The table lists 9 crystals that contain arsenic. For each, it gives the elastic constant C13 and maximum zone-centre phonon frequency without LO shift. The values were calculated with PET-MAD-S 1.6 in UPET.

| crystal | structure | C13 (GPa) | max. phonon at Γ, no LO shift (cm⁻¹) |
|---|---|---|---|
| CsHg4As3 | P4/mmm | 17.69 | 135 |
| CuGeAsSe | R3m | 36.70 | 284 |
| AlGa2BiAs2 | I-4m2 | 41.73 | 354 |
| B3SbAsP | P3m1 | 43.85 | 744 |
| Ag3Bi2AsSe6 | P-3m1 | 47.20 | 188 |
| Al5As4P | I-4m2 | 51.37 | 441 |
| GaIn2As2N | I-4m2 | 60.10 | 422 |
| Mg4As2O9 | P-3c1 | 67.00 | 788 |
| Ga5BAs2N4 | P3m1 | 78.54 | 868 |

The highest maximum zone-centre phonon frequency without LO shift belonged to Ga5BAs2N4. It came to 868 cm⁻¹. The lowest belonged to CsHg4As3, at 135 cm⁻¹. A higher maximum zone-centre phonon frequency without LO shift generally went with a higher elastic constant C13. This was a tendency, not a strict rule. Compare AlGa2BiAs2 with Ag3Bi2AsSe6. The maximum zone-centre phonon frequency without LO shift of AlGa2BiAs2 was 354 cm⁻¹, that of Ag3Bi2AsSe6 was 188 cm⁻¹. The elastic constant C13 came to 41.73 GPa and 47.20 GPa. So the elastic constant C13 of AlGa2BiAs2 was lower, against the tendency.